## Calculated formation energy, density and volume per atom for crystals of three elements

Table of formation energy, density and volume per atom, calculated with MACE-MPA-0 in MACE, covering 19 crystals of three elements. The mean atomic mass is not a calculated result but follows from the formula.

| crystal | structure | formation energy (eV/atom) | density (g/cm³) | mean atomic mass (u) | volume per atom (Å³) |
|---|---|---|---|---|---|
| YAuPb | half-Heusler | −0.6829 | 10.1 | 164.4 | 26.94 |
| LaYS3 | P3m1 | −2.0526 | 4.2 | 64.8 | 25.39 |
| ZnHg3S4 | P-43m | −0.2934 | 6.6 | 99.4 | 25.18 |
| Sn3Se2O4 | C2 | −1.0115 | 4.3 | 64.2 | 24.87 |
| LaAu2Sn | Heusler | −0.7310 | 11.3 | 162.9 | 24.03 |
| Ga4As3P | R3m | −0.3654 | 4.8 | 66.8 | 22.91 |
| Ge2SeS | Pmmn | −0.2073 | 4.8 | 64.1 | 22.33 |
| MgZn7S8 | P3m1 | −0.8850 | 3.7 | 46.2 | 20.62 |
| Li4CdP2 | R-3m | −0.5391 | 2.5 | 28.9 | 19.20 |
| LaOs4P12 | Im-3 | −0.6369 | 7.9 | 74.8 | 15.73 |
| ZrTi7Si8 | Pmmm | −0.5298 | 4.5 | 40.7 | 14.92 |
| ScSiO | R-3m | −2.1538 | 3.3 | 29.7 | 14.86 |
| Si3SnC2 | Cmc2_1 | 0.2768 | 4.3 | 37.8 | 14.62 |
| Ga3PN2 | I-4m2 | −0.2897 | 5.1 | 44.7 | 14.46 |
| NaCu7O4 | C2/m | −0.6154 | 5.3 | 44.3 | 13.97 |
| ZrCdO3 | R32 | −2.5356 | 6.0 | 50.3 | 13.91 |
| ZrGe3O8 | C222 | −2.1122 | 5.1 | 36.4 | 11.86 |
| MgZrN2 | R-3m | −1.3738 | 5.1 | 35.9 | 11.67 |
| Zr3Hf2O10 | R-3m | −3.5347 | 7.8 | 52.7 | 11.22 |

There is a general tendency here for a higher mean atomic mass to go with a larger volume per atom. The trend fails for Zr3Hf2O10 and Li4CdP2. Although the mean atomic mass of Zr3Hf2O10 is higher (52.7 u, against 28.9 u), its volume per atom is smaller, at 11.22 Å³ against 19.20 Å³. Range of volume per atom: from 11.22 Å³ for Zr3Hf2O10 up to 26.94 Å³ for YAuPb.